This step of the workflow collects the effective electron mass, minimum direct gap, electron affinity and ionisation energy of 6 sheets that contain selenium, each calculated with PBEsol+D3(BJ) using GPAW 26.7.0. The crystal structures used here were relaxed beforehand with r2SCAN+D3(BJ).

| crystal | form | electron mass (mₑ) | minimum direct gap (eV) | electron affinity (eV) | ionisation energy (eV) |
|---|---|---|---|---|---|
| GaSe | 3 layers | 0.1 | 1.33 | 4.027 | 5.3 |
| SnSe2 | 4 layers | 0.3 | 0.92 | 5.337 | 6.0 |
| AlSe | 4 layers | 0.4 | 2.03 | 3.670 | 4.9 |
| GeAsSe | 2 layers | 0.5 | 1.79 | 3.662 | 5.4 |
| Bi2Se3 | 2 layers | 0.1 | 0.56 | 4.961 | 5.5 |
| InSe | single layer | 0.2 | 1.62 | 4.427 | 6.0 |

Across most of the table, the crystals with a larger effective electron mass are also the ones with a larger minimum direct gap. One exception is SnSe2 compared with GaSe: its effective electron mass is larger, 0.3 mₑ against 0.1 mₑ, but its minimum direct gap of 0.92 eV is smaller than the 1.33 eV of GaSe.